Computed change in volume per atom and distance to the site's neighbours for point defects in crystals that contain palladium

The change in volume per atom and distance to the site's neighbours of the 15 point defects in crystals that contain palladium in the following table are calculated values, obtained with r2SCAN+SOC as implemented in the unnamed code.

| crystal | crystal structure | defect | change in volume (%) | mean distance to neighbours (Å) |
|---|---|---|---|---|
| AlPd | P2_13 | Ge-doped, cell of 32 atoms | 0.2 | 2.608 |
| Cu3Pd | Cu3Au type | Ag-doped, cell of 32 atoms | 0.5 | 2.620 |
| NiPd2IrGe2 | P4/nmm | 25% In | 4.5 | 2.659 |
| CuPd | CsCl type | Cd-doped, cell of 32 atoms | 1.8 | 2.669 |
| LiPd2Sn | Heusler | Zn-doped, cell of 32 atoms | 0.4 | 2.675 |
| Pd | fcc | V-doped, cell of 27 atoms | -0.6 | 2.708 |
| TiPd3 | P6_3/mmc | 8.33% Au | 1.2 | 2.777 |
| LuPd3 | Cu3Au type | 25% Ti | -2.8 | 2.782 |
| PdSe | P4_2/m | Bi-doped, cell of 32 atoms | 2.6 | 2.805 |
| In3Pd2 | P-3m1 | 5.56% Pb | 1.0 | 2.811 |
| LiZrAlPd | F-43m | Y-doped, cell of 32 atoms | 1.6 | 2.814 |
| CaNbPd6 | P4/mmm | Mg-doped, cell of 32 atoms | -1.3 | 2.838 |
| Pd5SnP | P4/mmm | In-doped, cell of 28 atoms | -0.2 | 2.851 |
| ScInPdPt | F-43m | Tl-doped, cell of 32 atoms | 0.3 | 2.882 |
| Ti3Pd5 | P4/mmm | Nb-doped, cell of 32 atoms | 0.5 | 2.932 |

The values give no clear sign that the distance to the site's neighbours depends on the change in volume per atom here.